## A table of volume per atom and band gap for crystals that contain lead

Here we summarize SCAN calculations in GPAW of the volume per atom and band gap for 8 crystals that contain lead.

```
crystal	structure	volume per atom (Å³)	band gap (eV)
Si3Ge4Pb	P3m1	23.4	0.00
MgPb2SeS2	I4/mmm	24.7	1.31
PbTiO3	cubic perovskite	12.2	2.02
SrPb3	Cu3Au type	30.7	0.00
PtPb2	fluorite	25.0	0.00
CaPb3	Cu3Au type	29.1	0.00
Sr2HfPbO6	I4/m	14.1	2.97
BaPb3	Cu3Au type	32.9	0.00
```

- In general, crystals with a larger band gap have a smaller volume per atom, although the relation is only approximate.
- The trend does not hold for MgPb2SeS2 and Si3Ge4Pb. With 1.31 eV against 0.00 eV, MgPb2SeS2 has the larger band gap, and still its volume per atom, at 24.7 Å³, is larger than that of Si3Ge4Pb, at 23.4 Å³.
- In this table, BaPb3 has the largest volume per atom, at 32.9 Å³, and PbTiO3 the smallest, at 12.2 Å³.
- Along CaPb3 29.1 Å³, SrPb3 30.7 Å³, BaPb3 32.9 Å³, where one element moves down its group and the rest stays the same, the volume per atom goes up at every step.